VASP was used to compute the distance to the site's neighbours and change in volume per atom of 13 point defects in crystals that contain germanium with PBE. The table collects the results.

```
crystal    crystal structure                      defect  mean distance to neighbours (Å)  change in volume (%)
Si2Ge3Sn                P3m1   V-doped, cell of 24 atoms                           2.4519                  -2.8
Si3GeC6                   Cm                    8.33% Ga                           2.1231                   0.4
Pt2SiGe               P2_1/m                    12.5% As                           2.7493                   0.5
Si3Ge3N8                  C2  Bi-doped, cell of 28 atoms                           2.2106                   6.2
Ti3V2Ge3            P6_3/mcm   W-doped, cell of 32 atoms                           2.6415                   0.7
SiGe7                   P3m1  As-doped, cell of 32 atoms                           2.5624                   1.3
Zr2Ge2PCl               P4mm  Sn-doped, cell of 24 atoms                           2.8254                   1.9
GeSb4Te4               P-3m1  Sn-doped, cell of 36 atoms                           3.1508                  -0.3
Ge3N4                  Fd-3m                     6.25% C                           2.0048                   1.0
MgGeP2                 I-42d  Li-doped, cell of 32 atoms                           2.4792                  -0.8
GeTe                     R3m                    12.5% Sb                           3.0585                   1.4
Ge2SnN4                   Cc                      25% Fe                           1.9156                   1.1
Si7Ge3                    Cm                    16.7% In                           2.6016                   2.3
```

Bi-doped Si3Ge3N8 has the largest change in volume per atom in the table, at 6.2 %. V-doped Si2Ge3Sn has the smallest, at -2.8 %. Does the change in volume per atom follow the distance to the site's neighbours here? Not in any clear way. 3 crystals in the table contain nitrogen. Their mean change in volume per atom is 2.8 %. For the rest, it is 0.5 %.